# Computed density and volume per atom for crystals of space group P-4m2 that contain arsenic

For 12 crystals of space group P-4m2 that contain arsenic, the table lists density and volume per atom. These are calculated values, obtained with PBE in VASP. The mean atomic mass follows from the formula alone and needs no calculation of this kind.

```
crystal	density (g/cm³)	mean atomic mass (u)	volume per atom (Å³)
GaBAs2	5.17	57.6	18.48
Ga5InAs6	5.08	76.1	24.87
Ga4SbAs3	5.13	78.2	25.28
YGa3As2	4.97	74.7	24.92
CdGeAs2	5.24	83.7	26.52
AlAs4	4.43	65.3	24.50
As2CO3	5.57	35.0	10.43
Al3BAs2	2.81	40.3	23.83
SbAsF2	5.40	58.7	18.04
AlIn2B2As	5.41	58.9	18.07
In2SbAs	5.34	106.6	33.14
AlIn3As4	4.97	83.9	28.00
```

The volume per atom is largest for In2SbAs, at 33.14 Å³, and smallest for As2CO3, at 10.43 Å³. The table suggests that the mean atomic mass tends to be higher in crystals whose volume per atom is larger, at least as a rule. Take Al3BAs2 and SbAsF2, which do not fit: the volume per atom of Al3BAs2 is larger (23.83 Å³, against 18.04 Å³ for SbAsF2), whilst its mean atomic mass is lower (40.3 u, against 58.7 u).